We calculate the ionisation energy, minimum direct gap, surface energy and electron affinity of 17 films with (010) faces that contain nitrogen with PBEsol, using Quantum ESPRESSO, and collect the values in the table below.

\begin{tabular}{lrrrrrr}
\hline
crystal & crystal structure & film & ionisation energy (eV) & minimum direct gap (eV) & surface energy (J/m²) & electron affinity (eV) \\
\hline
Sr2ZrHfN4(010) & C2/m & 6.7 Å & 2.759 & 0.99 & 1.492 & 1.773 \\
Y2ScAlN4(010) & C2/m & 4.9 Å & 3.293 & 0.59 & 2.445 & 2.736 \\
Sc3AlN4(010) & P2\_1/m & 4.6 Å & 3.600 & 1.25 & 2.936 & 2.442 \\
Sc3Al2N5(010) & Immm & 4.4 Å & 3.815 & 1.16 & 1.196 & 2.656 \\
NaLiH4N2(010) & Fdd2 & 10.5 Å & 3.998 & 2.32 & 0.211 & 1.674 \\
ScAlInN3(010) & Imm2 & 4.5 Å & 4.379 & 1.36 & 0.994 & 3.030 \\
ScInN2(010) & Pna2\_1 & 7.0 Å & 4.400 & 1.77 & 1.521 & 2.912 \\
ScAl5N6(010) & C2/m & 8.8 Å & 4.686 & 0.71 & 3.528 & 3.972 \\
Na2LiN3O6(010) & Imm2 & 15.4 Å & 5.027 & 2.28 & 0.191 & 2.887 \\
Al2In3As4N(010) & R3m & 6.0 Å & 5.042 & 0.44 & 0.628 & 4.613 \\
B2AsN(010) & C2/m & 6.6 Å & 5.093 & 0.43 & 0.626 & 4.719 \\
TiSiN2O(010) & Cc & 8.7 Å & 5.137 & 1.77 & 1.597 & 3.367 \\
AlGaIn4N6(010) & Cm & 15.3 Å & 5.280 & 0.66 & 1.592 & 4.618 \\
AlBN2(010) & Pmc2\_1 & 10.0 Å & 5.300 & 2.11 & 2.957 & 3.294 \\
Al2GaInN4(010) & Cm & 6.4 Å & 5.675 & 1.61 & 1.785 & 4.071 \\
ZnGeN2(010) & P2\_1/c & 9.6 Å & 5.868 & 1.54 & 1.412 & 4.341 \\
Al3Ga2P4N(010) & Cm & 3.7 Å & 5.895 & 2.29 & 0.726 & 3.613 \\
\hline
\end{tabular}

The table shows a tendency for the electron affinity to increase along with the ionisation energy. Counter to this tendency, the electron affinity of Al3Ga2P4N(010) (3.613 eV) is smaller than that of B2AsN(010) (4.719 eV), even though the ionisation energy of Al3Ga2P4N(010) is higher (5.895 eV vs 5.093 eV).

The 3 crystals that contain gallium have a mean ionisation energy of 5.617 eV, the others a mean of 4.457 eV. The ionisation energy ranges from 2.759 eV for Sr2ZrHfN4(010) to 5.895 eV for Al3Ga2P4N(010). For Na2LiN3O6(010) and Al2In3As4N(010), the electron affinity differs clearly (2.887 eV and 4.613 eV), although the ionisation energy is nearly the same (5.027 eV and 5.042 eV).